The table below lists the elastic constant C11, minimum optical phonon frequency and volume per atom of 10 crystals of space group R3m, as calculated with MACE-MPA-0+D3(BJ) in MACE.

```
crystal,C11 (GPa),min. optical phonon at Γ (cm⁻¹),volume per atom (Å³)
CaMgPCl,90,108.89,22.47
InAgPt3O8,213,85.28,12.89
CaMgPBr,89,81.03,23.83
CaMgPI,92,75.89,25.68
Al2TeSe,69,59.13,27.22
Al2Ga3As4P,141,46.50,22.30
Zn2Al2CdO6,207,41.59,11.27
BiAsTe2S,63,41.13,28.77
AgBiSbI,42,31.59,31.23
CuBiAsCl,40,17.91,26.77
```

The elastic constant C11 and the volume per atom are seen to move in opposite directions in most cases, so that crystals with a higher elastic constant C11 tend to show a smaller volume per atom. An exception to this is found in BiAsTe2S and CuBiAsCl. The elastic constant C11 of BiAsTe2S is higher (63 GPa against 40 GPa), yet its volume per atom is larger, at 28.77 Å³ compared with 26.77 Å³. Of the crystals listed, InAgPt3O8 has the highest elastic constant C11 (213 GPa), while CuBiAsCl has the lowest elastic constant C11 (40 GPa). Along CaMgPCl 90 GPa, CaMgPBr 89 GPa, CaMgPI 92 GPa, where one element moves down its group while the rest is kept fixed, the elastic constant C11 rises at some steps and falls at others.